**Calculated band gap, effective hole mass and mean nearest-neighbour distance of crystals that contain potassium**

The band gap, effective hole mass and mean nearest-neighbour distance reported here for 13 crystals that contain potassium are calculated values. I obtained them with PBE, as implemented in VASP 6.6.1, and list them in the table. The mean atomic mass is given for reference and comes from the chemical formula, not from any calculation.

\begin{tabular}{lrrrr}
\hline
crystal & band gap (eV) & hole mass (mₑ) & mean atomic mass (u) & mean nearest-neighbour distance (Å) \\
\hline
KLaZr2O6 (I-42m) & 3.65 & 1.363 & 45.6 & 2.22 \\
KNaAg2Se2 (Cm) & 0.47 & 0.687 & 72.6 & 2.76 \\
KYTaBiO6 (P4mm) & 1.78 & 1.570 & 61.4 & 2.17 \\
KTaBi2O6 (P4mm) & 1.70 & 1.255 & 73.4 & 2.20 \\
KNa2Au3Sb2 (R3m) & 0.36 & 0.283 & 114.9 & 2.96 \\
KSrVO4 (Pnma) & 3.75 & 2.294 & 34.5 & 1.97 \\
K2Pd3Te4 (Fddd) & 0.35 & 0.687 & 100.9 & 2.90 \\
K8Ag2Au2Bi3Sb (Cm) & 0.92 & 1.175 & 104.4 & 3.20 \\
CsK3Se6 (Cm) & 0.72 & 1.941 & 72.4 & 2.82 \\
K4I3Cl (Pm-3m) & 4.03 & 1.196 & 71.6 & 3.52 \\
RbK2Mn2F7 (I4/mmm) & 1.59 & 1.234 & 33.9 & 2.28 \\
KSn2Cl5 (I4/mcm) & 3.00 & 1.670 & 56.7 & 2.77 \\
KSiSn2P3 (Pmc2\_1) & 1.09 & 2.102 & 56.8 & 2.58 \\
\hline
\end{tabular}

The mean atomic mass and the effective hole mass broadly run against each other in this table. A higher mean atomic mass usually comes with a smaller effective hole mass. The trend breaks down for CsK3Se6 relative to RbK2Mn2F7. Its mean atomic mass is higher, at 72.4 u against 33.9 u, but its effective hole mass is larger, at 1.941 mₑ against 1.234 mₑ. With mean atomic masses of 72.6 u and 72.4 u, KNaAg2Se2 and CsK3Se6 are almost alike in this respect. Their effective hole masses, however, are distinctly different: 0.687 mₑ and 1.941 mₑ. At 2.294 mₑ, the effective hole mass of KSrVO4 is the largest in the table. The smallest effective hole mass, 0.283 mₑ, belongs to KNa2Au3Sb2.